## Table of formation energy and elastic constant C13 for crystals of space group P3m1

The following table gives the formation energy and elastic constant C13 for 10 crystals of space group P3m1. The values are results of SevenNet-0 calculations run in SevenNet.

| crystal | formation energy (eV/atom) | C13 (GPa) |
|---|---|---|
| GeSn6C5 | 0.71 | 77.52 |
| Al2GaBSb4 | 0.09 | 34.69 |
| Ti2Cu3Ag | 0.08 | 80.13 |
| AlGaBAs3 | -0.12 | 45.69 |
| AlGa3In2Sb6 | -0.13 | 28.90 |
| Al2SbAs | -0.32 | 38.14 |
| Al2Ga4SbN5 | -0.63 | 34.63 |
| MgCd5Se3S3 | -0.75 | 34.13 |
| YAl4BN6 | -1.09 | 110.85 |
| LaYO3 | -3.47 | 79.68 |

Comparing the columns for elastic constant C13 and formation energy reveals no consistent trend. The crystals YAl4BN6 and AlGa3In2Sb6 mark the two ends of the range in elastic constant C13, with 110.85 GPa and 28.90 GPa, respectively. The crystals Ti2Cu3Ag and LaYO3 have nearly the same elastic constant C13 (80.13 GPa and 79.68 GPa) but clearly different values of formation energy (0.08 eV/atom and -3.47 eV/atom).

Whether all of these crystals can actually be made is not addressed by calculations of this kind. Several exist only on paper.